Crystals of space group R3m, with computed formation energy and maximum atomic spin moment

For 7 crystals of space group R3m, the formation energy and maximum atomic spin moment were calculated with PBEsol, using SIESTA, and the results are collected in the following table.

```
crystal	formation energy (eV/atom)	max. spin moment of an atom (μB)
Fe2AsBr	0.278	2.8
MnCdTe2	-0.071	4.7
Mn2CdNiSb2	0.265	4.0
Fe2AsCl	0.081	2.8
Fe2AsI	0.214	2.3
LiMg2Co3O8	-1.718	0.5
MnFeNiPt	0.061	3.2
```

Of the crystals listed, MnCdTe2 has the largest maximum atomic spin moment (4.7 μB), while LiMg2Co3O8 has the smallest maximum atomic spin moment (0.5 μB). If the crystals are sorted by maximum atomic spin moment, the values of formation energy show no recognisable trend. For the 3 crystals that contain manganese, the maximum atomic spin moment averages 4.0 μB. The remaining crystals average 2.1 μB. These calculations say nothing about whether each crystal can be made. Some of the crystals considered exist only on paper.